## Computed distance to the site's neighbours, density of states near the Fermi level and change in volume per atom of selected point defects in crystals that contain germanium

This table holds calculated distance to the site's neighbours, density of states near the Fermi level and change in volume per atom for 10 point defects in crystals that contain germanium. The calculations were done in CP2K at the PBE+D3(BJ) level.

```
crystal,crystal structure,defect,mean distance to neighbours (Å),DOS within 0.4 eV of the Fermi level (states/eV per atom),change in volume (%)
GeSn,zinc blende,25% Al,2.51,0.31,-5.2
Ge2Sn,P-3m1,"B-doped, cell of 24 atoms",2.21,0.14,-3.9
Ge3Sn,P3m1,"P-doped, cell of 36 atoms",2.56,0.15,-0.3
Si2Ge2Sn,R3m,8.33% Ga,2.45,0.10,-0.2
Rb2Zn3GeAs4,C222,12.5% S,2.54,0.17,0.4
Si5Ge2C3,I-4m2,16.7% N,1.95,0.22,0.6
Si2Ge2C,R3m,25% Ga,2.00,0.19,0.9
SiGeSn2,Pmm2,12.5% Sb,2.78,0.13,1.9
Sr2Al2GaGe,Pmm2,"Pb-doped, cell of 24 atoms",2.69,0.35,2.0
Si3GeC2,P3m1,"Bi-doped, cell of 24 atoms",2.35,0.16,2.7
```

In this table, the change in volume per atom and the density of states near the Fermi level show no clear relation. Of the crystals in the table, Pb-doped Sr2Al2GaGe has the highest density of states near the Fermi level (0.35 states/eV per atom) and Si2Ge2Sn with 8.33% Ga the lowest (0.10 states/eV per atom).